## Volume per atom and band gap across crystals that contain chlorine

This brief covers 16 crystals that contain chlorine. The volume per atom and band gap in the table come from my PBEsol calculations in the unnamed plane-wave code.

| crystal | structure | volume per atom (Å³) | band gap (eV) |
|---|---|---|---|
| Li2TaNbN2Cl2 | P-6m2 | 13.1 | 0.000 |
| CdHClO | P6_3mc | 14.8 | 2.437 |
| ZrCrN2Cl | F222 | 14.9 | 0.000 |
| NaScNCl | R3m | 15.7 | 3.408 |
| Na3ClF2 | C2/c | 15.9 | 4.909 |
| Ca2NCl | R-3m | 18.5 | 2.242 |
| LaClO | P4/nmm | 18.9 | 3.920 |
| NaLiCl2 | R-3m | 19.0 | 5.466 |
| PaCl4 | I4_1/amd | 25.7 | 0.000 |
| GeSbCl | P3m1 | 25.7 | 0.000 |
| Rb2WCl6 | Fm-3m | 26.6 | 0.000 |
| Sr5Br8Cl2 | P4/n | 29.8 | 4.493 |
| Ba5Br8Cl2 | P4/n | 33.8 | 4.268 |
| Cs4GeSnI7Cl5 | P1 | 38.2 | 0.430 |
| Cs6Br3ClO | R-3c | 40.5 | 2.071 |
| Cs3KI2Cl2 | I4/mmm | 47.2 | 4.074 |

The volume per atom is largest for Cs3KI2Cl2 and smallest for Li2TaNbN2Cl2, at 47.2 Å³ and 13.1 Å³ respectively. In this table, the band gap and the volume per atom show no clear relation. For the 3 entries that contain caesium, the mean volume per atom comes to 42.0 Å³. For the others it is 21.0 Å³.